The following table holds the maximum atomic spin moment and maximum gap near the Fermi level of 10 point defects in crystals that contain silicon. All values come from calculations with AM05 in SIESTA. The crystal structures stem from an earlier relaxation with r2SCAN.

```
crystal,crystal structure,defect,max. spin moment of an atom (μB),max. gap near the Fermi level (eV)
Hf2SiGeO8,I-4,"In-doped, cell of 24 atoms",0.09,3.9
LuScSi2O7,C2,"Lu interstitial, cell of 34 atoms",0.23,3.6
SnSiO4,C222_1,"Bi-doped, cell of 24 atoms",0.28,2.0
SiC,wurtzite,"H-doped, cell of 48 atoms",0.42,1.5
MgZnSiO4,Cm,"Ga-doped, cell of 28 atoms",0.57,2.2
Mg3In2SiO8,Cm,"In vacancy (site 1 of 2), cell of 27 atoms",0.63,2.3
SiGeO4,Cmmm,"Ta-doped, cell of 24 atoms",0.63,2.5
YTaSi2O8,I-4,"Si vacancy (site 1 of 2), cell of 23 atoms",0.67,2.7
Si5GeN8,Cc,"C-doped, cell of 28 atoms",0.68,3.0
Si2N2O,Cmc2_1,"Si vacancy, cell of 29 atoms",0.87,4.7
```

In this table the maximum gap near the Fermi level and the maximum atomic spin moment show no clear relation. The largest value of the maximum atomic spin moment belongs to the Si vacancy in Si2N2O (0.87 μB) and the smallest to In-doped Hf2SiGeO8 (0.09 μB).